Crystals of space group P-43m: lattice parameter a, elastic constant C11, transverse speed of sound and density

Calculations with PET-OMat-S+D3(BJ), performed in UPET 0.3.1, yield the lattice parameter a, elastic constant C11, transverse speed of sound and density of the 8 crystals of space group P-43m listed below.

```
crystal   a (Å)  C11 (GPa)  transverse speed of sound (km/s)  density (g/cm³)
Hg4Te3Se   6.46       48.8                              1.27            7.773
Cd4Te3Se   6.43       51.8                              1.45            5.706
Zn4Te3Se   5.98       67.2                              1.94            5.605
Ga3InSb4   6.23       68.7                              2.11            5.557
In4SbP3    6.06       78.7                              2.31            5.034
Mg3HgSe4   5.98       59.5                              1.72            4.580
Mg3PbSe4   6.14       49.6                              0.77            4.268
Mg4Te3Se   6.29       49.0                              1.71            3.734
```

Crystals with a higher elastic constant C11 tend to have a higher transverse speed of sound as well. The tendency does not hold for Cd4Te3Se and Mg4Te3Se. With an elastic constant C11 of 51.8 GPa, Cd4Te3Se exceeds Mg4Te3Se (49.0 GPa), but the transverse speed of sound of Cd4Te3Se, 1.45 km/s, is lower than that of Mg4Te3Se, 1.71 km/s.

The series Zn4Te3Se 67.2 GPa, Cd4Te3Se 51.8 GPa, Hg4Te3Se 48.8 GPa differs in one element only, taken from successive periods of the same group. The elastic constant C11 decreases monotonically along it. Averaged over the 3 crystals that contain magnesium, the elastic constant C11 is 52.7 GPa, compared with 63.0 GPa for the others. A similar elastic constant C11 does not imply a similar transverse speed of sound. For Mg3PbSe4 and Mg4Te3Se the elastic constant C11 is 49.6 GPa and 49.0 GPa, while the transverse speed of sound is 0.77 km/s and 1.71 km/s.